In this example, VASP and HSE06 were used to calculate the band gaps for 15 crystals that contain oxygen, and the results are collected in the table below. These calculations start from structures that had already been relaxed with r2SCAN. The mean atomic mass in the table is not a calculated result. It follows directly from the chemical formula.

```
crystal	structure	band gap (eV)	mean atomic mass (u)
BaAu2O2	I4_1/amd	2.69	113
Cu2PbO2	I4_1/amd	1.71	73
Cu2PbO2	C2/c	1.58	73
ZrHfTa2O8	Pm	0.00	63
KLaHf2O6	I-42m	5.61	63
In2O3	R3m	2.01	56
WSnO5	I4mm	3.57	55
SrSnO3	I4/mcm	3.37	51
SrCrO2	P4/mmm	2.00	43
KIO3	R3m	3.57	43
TiSnO4	Pmma	3.62	38
ZnAlNO	Pmc2_1	3.44	31
Sc4GeO8	C2/m	5.11	29
MgZnSiO4	Imma	5.16	26
Si3GeO8	Pmmm	6.22	24
```

A quick scan shows that the band gap ranges from 0.00 eV for ZrHfTa2O8 up to 6.22 eV for Si3GeO8. One trend stands out: when the band gap is larger, the mean atomic mass is in most cases lower. Looking closely, KLaHf2O6 and ZnAlNO do not fit the pattern. The band gap is 5.61 eV for KLaHf2O6 and 3.44 eV for ZnAlNO, while the mean atomic mass is 63 u for KLaHf2O6 and 31 u for ZnAlNO, so the mean atomic mass of KLaHf2O6 is higher.